### Table: band gaps for crystals of space group I-4m2

Calculated values of band gaps are tabulated for 9 crystals of space group I-4m2. The method is MS2 and the program GPAW 26.7.0. Before these calculations, each structure was relaxed with r2SCAN. A note on the mass column. No calculation is needed for it. It comes from the chemical formula alone.

\begin{tabular}{lrr}
\hline
crystal & band gap (eV) & mean atomic mass (u) \\
\hline
Ga3As2N & 0.00 & 62 \\
Ge5Sn & 0.00 & 80 \\
GeBi2Te2Se2 & 0.00 & 129 \\
CsLiAu2Cl6 & 0.52 & 75 \\
SiGe5 & 0.77 & 65 \\
AlB2AsP2 & 1.07 & 31 \\
Zn3TeS2 & 1.43 & 65 \\
MgZn2O3 & 1.48 & 34 \\
ZrGeO4 & 3.32 & 38 \\
\hline
\end{tabular}

A rough rule holds in this set. A higher mean atomic mass tends to come with a smaller band gap. Treat it as a tendency only. Here is a case that breaks the rule. CsLiAu2Cl6 has a mean atomic mass of 75 u, Ga3As2N one of 62 u. So the mean atomic mass is higher for CsLiAu2Cl6. Its band gap is 0.52 eV, though, and that is larger than 0.00 eV for Ga3As2N. We see the same kind of exception for ZrGeO4 and AlB2AsP2. The mean atomic mass is higher for ZrGeO4 (38 u) than for AlB2AsP2 (31 u). The band gap does not follow. It is larger for ZrGeO4 (3.32 eV) than for AlB2AsP2 (1.07 eV).